Bulk modulus, elastic constant C44, minimum optical phonon frequency and volume per atom for a set of crystals of three elements

This section collects bulk modulus, elastic constant C44, minimum optical phonon frequency and volume per atom for 7 crystals of three elements. The values are results of PET-MAD-S 1.6 calculations carried out with UPET 0.3.1.

| crystal | structure | bulk modulus (GPa) | C44 (GPa) | min. optical phonon at Γ (cm⁻¹) | volume per atom (Å³) |
|---|---|---|---|---|---|
| Ta2NbC3 | P-3m1 | 240 | 194.51 | 83.35 | 11.2 |
| V6CN2 | P312 | 252 | 141.68 | 164.74 | 10.5 |
| AlRu2W | Heusler | 224 | 97.49 | 133.93 | 14.2 |
| RuWN2 | P6_3/mmc | 308 | 93.56 | 60.86 | 10.0 |
| Al4PN3 | P3m1 | 153 | 78.10 | 117.23 | 12.4 |
| Hg5TeSe4 | I-4m2 | 44 | 19.62 | 21.66 | 30.9 |
| K4PdPt | R-3m | 17 | 8.64 | 39.15 | 36.6 |

The elastic constant C44 and the minimum optical phonon frequency tend to rise together: a higher elastic constant C44 usually comes with a higher minimum optical phonon frequency. Not every pair follows the rule. For Ta2NbC3 the elastic constant C44 is 194.51 GPa and for AlRu2W it is 97.49 GPa, yet the minimum optical phonon frequency of Ta2NbC3 (83.35 cm⁻¹) is lower than that of AlRu2W (133.93 cm⁻¹). At the upper end of the minimum optical phonon frequency column stands V6CN2 with 164.74 cm⁻¹. At the lower end stands Hg5TeSe4 with 21.66 cm⁻¹.